Density, volume per atom and degree of spin polarisation near the Fermi level of crystals of two elements

Using VASP 6.6.1 with optPBE-vdW, we calculated the density, volume per atom and degree of spin polarisation near the Fermi level of 6 crystals of two elements. The table summarises these values.

| crystal | density (g/cm³) | volume per atom (Å³) | degree of spin polarisation (%) |
|---|---|---|---|
| Ni3Pt (Cu3Au type) | 12.48 | 12.3 | 66 |
| FeNi (P4/mmm) | 8.35 | 11.4 | 47 |
| MnIn2 (P4/mmm) | 7.23 | 21.8 | 24 |
| MnB (I4_1/amd) | 6.52 | 8.4 | 21 |
| MnAl2 (P4/mmm) | 3.74 | 16.1 | 12 |
| MnGa2 (P4/mmm) | 6.63 | 16.2 | 9 |

Ni3Pt has the highest degree of spin polarisation near the Fermi level of the table, 66 %. At the other end is MnGa2, with 9 %. There is a general tendency for the degree of spin polarisation near the Fermi level to be higher in crystals whose density is higher. An exception appears with MnGa2 and MnB. The degree of spin polarisation near the Fermi level of MnGa2 is lower (9 %, against 21 % for MnB), even though MnGa2 has the higher density (6.63 g/cm³, against 6.52 g/cm³).